### Effective electron mass and minimum direct gap in crystals that contain lithium, calculated values

For 11 crystals that contain lithium, the table gives the effective electron mass and minimum direct gap as calculated with PBE using CP2K. All structures come from an earlier relaxation with PBEsol.

| crystal | electron mass (mₑ) | minimum direct gap (eV) |
|---|---|---|
| Li2SO4 (Fddd) | 0.63 | 6.241 |
| Li2NbSbO6 (R3) | 0.71 | 3.111 |
| LiHf2BiO6 (I-42m) | 0.44 | 2.308 |
| LiAgH2O2 (Pma2) | 1.49 | 1.801 |
| SrLiHfBiO6 (F-43m) | 0.37 | 1.753 |
| Li2VBiO6 (R3) | 1.11 | 1.429 |
| Li2TaNbS6 (R3) | 0.85 | 1.168 |
| LiInSn2O6 (Pmm2) | 0.22 | 1.036 |
| LiCd5O3F5 (R3m) | 0.26 | 0.945 |
| Li5SbO (F-43m) | 0.13 | 0.819 |
| Li5AsO (F-43m) | 0.08 | 0.419 |

At 6.241 eV, the minimum direct gap of Li2SO4 is the largest in the table. That of Li5AsO, at 0.419 eV, is the smallest. The minimum direct gap and the effective electron mass mostly rise together across the table. Li2SO4 runs against this: its minimum direct gap is larger than that of LiAgH2O2 (6.241 eV against 1.801 eV), yet its effective electron mass is smaller (0.63 mₑ against 1.49 mₑ). Likewise, LiHf2BiO6 does not follow the tendency relative to Li2VBiO6. Its minimum direct gap is larger (2.308 eV against 1.429 eV), and its effective electron mass is nevertheless smaller (0.44 mₑ against 1.11 mₑ).